I calculated the minimum optical phonon frequency and mean nearest-neighbour distance of 16 crystals of space group P-6m2 with PBEsol, using VASP 6.6.1, and collect the results in the table below.

| crystal | min. optical phonon at Γ (cm⁻¹) | mean nearest-neighbour distance (Å) |
|---|---|---|
| KSr2AsI2 | 44 | 3.28 |
| K3Br2Cl | 48 | 3.22 |
| BaNaAs | -32 | 3.05 |
| SrPtSb | 75 | 2.88 |
| KSnPBr2 | -227 | 2.78 |
| K2Be2BiAs | 44 | 2.74 |
| KZrPBr2 | 59 | 2.73 |
| Al2CuPt | 83 | 2.57 |
| BaCaO2 | 125 | 2.53 |
| Cu3Pb | 91 | 2.51 |
| InNi3Bi | 62 | 2.51 |
| Ti2SeS | 208 | 2.48 |
| Fe2AsI | 90 | 2.42 |
| ZrWC2 | 166 | 2.23 |
| TaWN2 | 129 | 2.19 |
| YNbSN2 | 74 | 2.19 |

Although the mean nearest-neighbour distance is almost equal for KSnPBr2 (2.78 Å) and K2Be2BiAs (2.74 Å), the minimum optical phonon frequency is -227 cm⁻¹ for the former and 44 cm⁻¹ for the latter. Crystals with a larger mean nearest-neighbour distance tend to have a lower minimum optical phonon frequency, although the trend is not strict. I find a departure from this tendency in BaCaO2 and YNbSN2. The mean nearest-neighbour distance is 2.53 Å for BaCaO2 and 2.19 Å for YNbSN2, so it is larger for BaCaO2, yet the minimum optical phonon frequency of BaCaO2, 125 cm⁻¹, is higher than the 74 cm⁻¹ of YNbSN2. In the phonon table, I list imaginary frequencies as negative numbers. Any negative entry therefore indicates that the structure is not stable in this form. Whether all of these crystals can be prepared is not addressed by calculations of this type, and several of them have so far been proposed only on paper.